# Band gap and ionisation energy of films with (11-20) faces

For 12 films with (11-20) faces the calculated band gap and ionisation energy are given below. The calculations used r2SCAN and were run in VASP. Structural relaxation was done beforehand with PBEsol.

```
crystal             crystal structure                    film  band gap (eV)  ionisation energy (eV)
Mg5SeS4(11-20)                    R3m                   6.0 Å          3.475                    6.22
CaSb2O6(11-20)                  P-31m                   5.3 Å          2.343                    7.63
MgBeO2(11-20)                    P3m1                  13.5 Å          4.030                    5.42
Al2In3Sb4As(11-20)                R3m                   4.4 Å          1.565                    5.23
AlB2Sb2As(11-20)                 P3m1                   7.6 Å          0.601                    5.05
BN(11-20)                    wurtzite                   3.8 Å          2.693                    6.46
GeTe(11-20)                       R3m                  12.5 Å          0.708                    4.75
Y3Al3Se2O7(11-20)                   –  8 Å, Se at the surface          3.027                    7.29
Ga2AsP(11-20)                     R3m                   7.8 Å          1.347                    5.39
Al2O3(11-20)                     R-3c                   4.8 Å          3.628                    7.00
AlAs(11-20)                  wurtzite                  10.0 Å          1.903                    5.74
MnTe(11-20)                  wurtzite                   4.4 Å          1.278                    5.10
```

On the whole, the ionisation energy rises with the band gap: where the band gap is larger, the ionisation energy is mostly higher too. Compare MgBeO2(11-20) and CaSb2O6(11-20): band gap 4.030 eV and 2.343 eV, ionisation energy 5.42 eV and 7.63 eV. Here the crystal with the larger band gap has the lower ionisation energy, against the trend. Taking the 4 crystals that contain oxygen separately, their mean band gap comes to 3.257 eV, while the others average 1.696 eV.